For 7 crystals of space group P4/mbm that contain iodine we ran PBEsol calculations in VASP. The table shows the resulting density, lattice parameter a and band gap. We list the mean atomic mass for reference. It is obtained from the formula alone.

| crystal | density (g/cm³) | a (Å) | mean atomic mass (u) | band gap (eV) |
|---|---|---|---|---|
| NaScI2N2 | 3.41 | 8.08 | 58.29 | 0.00 |
| KScI2N2 | 3.40 | 8.25 | 60.98 | 0.00 |
| Cs4IClF2 | 4.28 | 8.37 | 91.50 | 3.87 |
| Cs2IF | 4.34 | 8.71 | 102.93 | 3.16 |
| CsGeI3 | 4.85 | 8.26 | 117.25 | 0.30 |
| CsSnI3 | 4.62 | 8.53 | 126.46 | 0.28 |
| CsPbI3 | 5.08 | 8.60 | 144.16 | 1.32 |

If you compare pairs of crystals, the one with the higher density mostly also has the higher mean atomic mass. An example that breaks the pattern: NaScI2N2 (density 3.41 g/cm³, mean atomic mass 58.29 u) and KScI2N2 (density 3.40 g/cm³, mean atomic mass 60.98 u). Although the density of NaScI2N2 is higher, its mean atomic mass is lower. A useful relation to keep in mind: density (g/cm³) = 1.6605 × mean atomic mass (u) / volume per atom (Å³). Replacing one element by the next heavier member of its group gives no steady trend in density: CsGeI3 4.85 g/cm³, CsSnI3 4.62 g/cm³, CsPbI3 5.08 g/cm³. CsPbI3 comes out on top in density, at 5.08 g/cm³, while KScI2N2 sits at the bottom with 3.40 g/cm³.